Calculations with AM05 in VASP give the densities for the 7 crystals that contain oxygen in the table below. Note the difference in origin: the mean atomic mass follows from the formula, while the other values were calculated.

```
crystal    structure  density (g/cm³)  mean atomic mass (u)
Ba2NbSnO6     P4/mmm             6.81                  58.2
Zn3CdO4         P3m1             5.98                  46.6
LaTaO4         P-4m2             8.61                  64.0
HfTi3O8         C2/m             5.72                  37.5
Ba2TaBiO6       Pmm2             7.11                  76.1
Sr2ZrHfO6     P4/mmm             6.43                  54.1
Nb2O5           C2/m             4.53                  38.0
```

Of all the crystals in the table, LaTaO4 has the highest density, 8.61 g/cm³, and Nb2O5 the lowest, 4.53 g/cm³. As a rule of thumb, a higher density goes with a higher mean atomic mass in this table, with some exceptions. One exception: LaTaO4 has a higher density than Ba2TaBiO6 (8.61 g/cm³ against 7.11 g/cm³), while its mean atomic mass is lower (64.0 u against 76.1 u). Density is mean atomic mass over volume per atom. In Ba2TaBiO6 the atoms are heavier than in LaTaO4, but they are also spread out more, 17.78 Å³ versus 12.34 Å³ per atom, and that is what makes Ba2TaBiO6 the less dense crystal.